## A table of volume per atom and density for crystals of space group P-3m1

Using PET-MAD-S 1.6 in UPET 0.3.1, we calculated the volume per atom and density of 13 crystals of space group P-3m1, and the results are listed below.

```json
[
  {"crystal": "TaWN2", "volume per atom (Å³)": 10.39, "density (g/cm³)": 15.699},
  {"crystal": "Ta3AlB2", "volume per atom (Å³)": 13.97, "density (g/cm³)": 11.716},
  {"crystal": "WMo3N4", "volume per atom (Å³)": 9.99, "density (g/cm³)": 10.964},
  {"crystal": "CdAg", "volume per atom (Å³)": 18.95, "density (g/cm³)": 9.653},
  {"crystal": "GePb2Se3", "volume per atom (Å³)": 27.19, "density (g/cm³)": 7.370},
  {"crystal": "Ac2PH2Br", "volume per atom (Å³)": 22.36, "density (g/cm³)": 7.017},
  {"crystal": "LuF3", "volume per atom (Å³)": 13.73, "density (g/cm³)": 7.015},
  {"crystal": "ZnPb2S3", "volume per atom (Å³)": 22.84, "density (g/cm³)": 6.981},
  {"crystal": "TiTl2F6", "volume per atom (Å³)": 16.06, "density (g/cm³)": 6.557},
  {"crystal": "W2MoSe9", "volume per atom (Å³)": 29.26, "density (g/cm³)": 5.554},
  {"crystal": "Zr2SN2", "volume per atom (Å³)": 14.57, "density (g/cm³)": 5.530},
  {"crystal": "LaAl2Ge2", "volume per atom (Å³)": 22.42, "density (g/cm³)": 5.009},
  {"crystal": "SiC2", "volume per atom (Å³)": 9.01, "density (g/cm³)": 3.202}
]
```

There is no obvious link between density and volume per atom among these crystals. Density is the mean atomic mass divided by the volume per atom. With mass in u and volume in Å³, multiplying by 1.6605 gives g/cm³. W2MoSe9 and Zr2SN2 have nearly the same density (5.554 g/cm³ and 5.530 g/cm³), but their volume per atom differs clearly: 29.26 Å³ against 14.57 Å³. Of the crystals listed, 3 contain tungsten. Their mean density is 10.739 g/cm³, while the others have a mean of 7.005 g/cm³. The table spans density values from 3.202 g/cm³ for SiC2 up to 15.699 g/cm³ for TaWN2.